Band gap and effective hole mass in a set of crystals that contain aluminium

This table covers 10 crystals that contain aluminium. For each crystal it gives the band gap and effective hole mass. The values come from calculations with PBE, run in CP2K 2026.2. All structures had already been relaxed with PBEsol. This is a different method from the one used for the values.

```
crystal           band gap (eV)  hole mass (mₑ)
Sc3AlInN5 (I4mm)           0.35           0.349
AlGaSbP (Pm)               0.38           0.294
AlBP2 (P-4m2)              0.71           0.318
Sc3AlBN5 (Cm)              0.77           0.633
Sc2AlInN4 (R3m)            0.96           0.611
YAl3In2N6 (P3m1)           1.16           0.645
Al3InP4 (P-43m)            1.80           0.349
Al2B3N5 (R3m)              2.70           1.096
Al3InO6 (Cm)               3.20           2.843
LaYAl2O6 (I-42m)           3.62           1.062
```

Crystals with a larger band gap mostly have a larger effective hole mass as well. Compare Al3InP4 with Sc3AlBN5. The band gap is larger for Al3InP4 (1.80 eV against 0.77 eV). The effective hole mass is smaller for Al3InP4 (0.349 mₑ against 0.633 mₑ). This runs against the tendency. The band gap ranges from 0.35 eV for Sc3AlInN5 to 3.62 eV for LaYAl2O6.